The table lists the maximum shift of a host atom and gap between filled and empty levels of 7 hydrogen vacancies. All values were calculated with r2SCAN in VASP 6.6.1.

| crystal | crystal structure | defect | max. shift of a host atom (Å) | gap between filled and empty levels (eV) |
|---|---|---|---|---|
| AgHF2 | R-3m | H vacancy, cell of 31 atoms | 0.48 | 0.00 |
| KCuH3 | I4/mcm | H vacancy (1-fold site), cell of 29 atoms | 0.48 | 0.00 |
| KPH2SO3 | Cm | H vacancy, cell of 31 atoms | 0.37 | 0.07 |
| Sr2H3I | P-3m1 | H vacancy (12-fold site), cell of 23 atoms | 0.05 | 0.13 |
| CsCaH3 | cubic perovskite | H vacancy, cell of 39 atoms | 0.03 | 0.79 |
| Mg2FeH6 | Fm-3m | H vacancy, cell of 35 atoms | 0.11 | 1.05 |
| NaH2N | Fddd | H vacancy, cell of 31 atoms | 0.83 | 1.49 |

No clear trend connects the gap between filled and empty levels with the maximum shift of a host atom in this set.